How crystals that contain niobium differ in formation energy and density

None of the values below were measured. The formation energy and density of these 7 crystals that contain niobium were calculated with r2SCAN in the unnamed plane-wave code.

```
crystal   structure  formation energy (eV/atom)  density (g/cm³)
TaNbCr4      P6_3mc                       0.119              9.7
TaNbPd2        Pmma                      −0.336             12.3
Nb2CuSi2       Immm                      −0.554              7.0
NbGaN2         P3m1                      −0.558              6.3
Nb2Al3Ir   P6_3/mmc                      −0.707              8.2
Ta5NbC6       P-3m1                      −0.735             13.3
NbV3N4        Pm-3m                      −1.111              6.8
```

Looking at formation energy alone, TaNbCr4 leads with 0.119 eV/atom, and NbV3N4 trails with −1.111 eV/atom. In this table, formation energy and density show no clear relation to each other.